Notes on density and volume per atom of crystals of space group P6_3/mcm

The table below lists the density and volume per atom of 13 crystals of space group P6_3/mcm, which I calculated with PBEsol in VASP. The mean atomic mass in the table is not a calculated result. It follows from the formula.

| crystal | density (g/cm³) | volume per atom (Å³) | mean atomic mass (u) |
|---|---|---|---|
| Ba5Bi3 | 6.26 | 43.6 | 164 |
| CuAu2Sn3 | 10.66 | 21.1 | 136 |
| Y5Bi3 | 7.95 | 28.0 | 134 |
| Sr5Bi3 | 5.93 | 37.3 | 133 |
| La5Sn3 | 6.65 | 32.8 | 131 |
| Ta5As6 | 11.28 | 18.1 | 123 |
| La5As3 | 6.92 | 27.6 | 115 |
| Sc5Pb3 | 7.45 | 23.6 | 106 |
| Ca5Bi3 | 5.45 | 31.5 | 103 |
| Nb5C6 | 6.91 | 11.7 | 49 |
| Fe5Si3 | 6.89 | 11.0 | 45 |
| Ti3V2Si3 | 4.89 | 14.0 | 41 |
| Ti5Si3 | 4.47 | 15.0 | 40 |

On the whole, the volume per atom is larger where the mean atomic mass is higher. CuAu2Sn3 and Ca5Bi3 go against this. CuAu2Sn3 has the higher mean atomic mass of the two, 136 u compared with 103 u, but its volume per atom, 21.1 Å³, is smaller than the 31.5 Å³ of Ca5Bi3. I get the largest volume per atom for Ba5Bi3, at 43.6 Å³, and the smallest volume per atom for Fe5Si3, at 11.0 Å³. Among the entries, 4 crystals contain bismuth. Their mean volume per atom is 35.1 Å³, while the others average 19.4 Å³. In the series Ca5Bi3 31.5 Å³, Sr5Bi3 37.3 Å³, Ba5Bi3 43.6 Å³, where one element is replaced by the next one down its group, the volume per atom increases each time.